**The Fermi velocity, formation energy and mean nearest-neighbour distance of crystals of the CsCl type from calculation**

Each row of the table is one of 9 crystals of the CsCl type. The columns give the Fermi velocity, formation energy and mean nearest-neighbour distance. All entries were obtained with LDA in VASP 6.6.1.

| crystal | mean Fermi velocity (×10⁵ m/s) | formation energy (eV/atom) | mean nearest-neighbour distance (Å) |
|---|---|---|---|
| AlRu | 5.73 | -0.6472 | 2.562 |
| MnPd | 5.04 | 0.1612 | 2.600 |
| PdPt | 5.28 | 0.0814 | 2.668 |
| AuPt | 4.94 | 0.1239 | 2.736 |
| GaSi | 14.52 | 0.3491 | 2.746 |
| ScCu | 4.78 | -0.2660 | 2.749 |
| TmZn | 0.70 | -0.3595 | 2.982 |
| TmHg | 0.74 | -0.6906 | 3.130 |
| TmCd | 0.72 | -0.3952 | 3.150 |

Crystals with a larger mean nearest-neighbour distance mostly have a lower Fermi velocity. An exception appears with GaSi and MnPd. With 2.746 Å, GaSi has the larger mean nearest-neighbour distance, while MnPd has 2.600 Å. The Fermi velocity of GaSi, 14.52 ×10⁵ m/s, is higher than the 5.04 ×10⁵ m/s of MnPd. Compare AuPt with GaSi. Their mean nearest-neighbour distances nearly match, 2.736 Å against 2.746 Å. Their Fermi velocities, 4.94 ×10⁵ m/s and 14.52 ×10⁵ m/s, are clearly apart. The largest mean nearest-neighbour distance in the table belongs to TmCd, with 3.150 Å. The smallest belongs to AlRu, with 2.562 Å. The mean nearest-neighbour distance does not follow one direction in the series TmZn 2.982 Å, TmCd 3.150 Å, TmHg 3.130 Å. Only one element is replaced, each time by the next one down its group.